For 6 crystals that contain zirconium, the band gap and effective hole mass were calculated at the PBE level in CP2K. The results are tabulated below. Structural relaxation had been done separately, with PBEsol. Unlike the other columns, the mean atomic mass came directly from the composition.

| crystal | band gap (eV) | mean atomic mass (u) | hole mass (mₑ) |
|---|---|---|---|
| ZrP2S6 (Fdd2) | 2.026 | 38.39 | 1.551 |
| ZrCdN2 (R-3m) | 1.751 | 57.91 | 0.604 |
| ZrPbBi2O6 (Pmm2) | 0.893 | 81.24 | 1.128 |
| Zr2HfSnSe2O6 (Fmm2) | 1.311 | 61.13 | 0.727 |
| Ca2ZrPbO6 (Fm-3m) | 2.965 | 47.46 | 1.349 |
| BaSrZrSnO6 (P4mm) | 2.381 | 53.09 | 1.306 |

The largest band gap in the table belonged to Ca2ZrPbO6, at 2.965 eV, and the smallest to ZrPbBi2O6, at 0.893 eV. In most cases, the crystals with the higher mean atomic mass showed the smaller band gap. Against the tendency, Ca2ZrPbO6 shows a higher mean atomic mass than ZrP2S6 (47.46 u vs. 38.39 u), while its band gap is larger (2.965 eV vs. 2.026 eV). Measured band gaps were usually larger than those obtained with PBE.